The table lists 11 point defects in crystals that contain copper together with their defect formation energy and density of states near the Fermi level, as calculated with PBE in GPAW 26.7.0.

```
crystal,crystal structure,defect,defect formation energy (eV),DOS within 0.4 eV of the Fermi level (states/eV per atom)
Al3NiCu2,P2/m,"Ni vacancy, cell of 23 atoms",1.29,0.2
Al5Cu4Ag,C2/m,"Cu vacancy (11-fold site), cell of 29 atoms",0.84,0.2
Al5CuMo2,P4/mmm,"Cu vacancy, cell of 31 atoms",1.37,0.2
Cu3Au,Cu3Au type,"Au vacancy, cell of 31 atoms",1.33,0.3
AlCu3,P4/mmm,"Al vacancy, cell of 31 atoms",1.72,0.3
CuS,P6_3/mmc,"S vacancy (5-fold site), cell of 35 atoms",2.11,0.4
Al7Cu,Cmmm,"Cu-on-Al antisite (next to 12 Al), cell of 32 atoms",-0.08,0.4
AlNiCu,P3m1,"Al-on-Cu antisite, cell of 27 atoms",-0.65,0.6
Hf10CuSn7,P-31m,"Hf vacancy (14-fold site), cell of 35 atoms",2.00,0.6
CuPt,P4/mmm,"Cu vacancy (next to 12 Cu), cell of 23 atoms",0.94,0.8
CoNiCu4,R-3m,"Ni vacancy, cell of 23 atoms",-0.01,1.0
```

None of the other crystals reaches the defect formation energy of the S vacancy in CuS, which is 2.11 eV, and none goes below that of the Al-on-Cu antisite in AlNiCu, which is -0.65 eV. Knowing the defect formation energy of a crystal in this table tells us little about its density of states near the Fermi level. Splitting the table, we find a mean defect formation energy of 0.21 eV for the 3 crystals that contain nickel and 1.28 eV for the others.

The defects are neutral, and their energies are for atoms exchanged with the pure elements.